# Results for films with (100) faces: net spin moment per atom and work function

The table lists the net spin moment per atom and work function of 7 films with (100) faces, which I calculated with LDA in SIESTA 5.4.2. Before these calculations, the structures were relaxed with PBEsol.

| crystal | crystal structure | film | net moment per atom (μB) | work function (eV) |
|---|---|---|---|---|
| Mn2Sb(100) | P4/nmm | 9.7 Å | 1.9 | 4.25 |
| Fe2Ni3(100) | C2/m | 10.7 Å | 1.5 | 4.29 |
| Mn2Ga5(100) | P4/mbm | 4.3 Å | 0.5 | 4.39 |
| FeCoSi2(100) | P2_1 | 4.4 Å | 0.5 | 4.70 |
| Ni5Pd2(100) | C2/m | 12.0 Å | 0.6 | 4.75 |
| NiPd(100) | C2/m | 8.5 Å | 0.5 | 5.36 |
| VO2(100) | P4_2/mnm | 11.3 Å | 0.3 | 5.88 |

Of all entries, Mn2Sb(100) shows the largest net spin moment per atom, at 1.9 μB, while the smallest net spin moment per atom belongs to VO2(100), at 0.3 μB. Crystals with a larger net spin moment per atom mostly have a smaller work function. This does not hold for Ni5Pd2(100) and Mn2Ga5(100). With 0.6 μB against 0.5 μB, Ni5Pd2(100) has the larger net spin moment per atom, yet its work function is larger: 4.75 eV against 4.39 eV.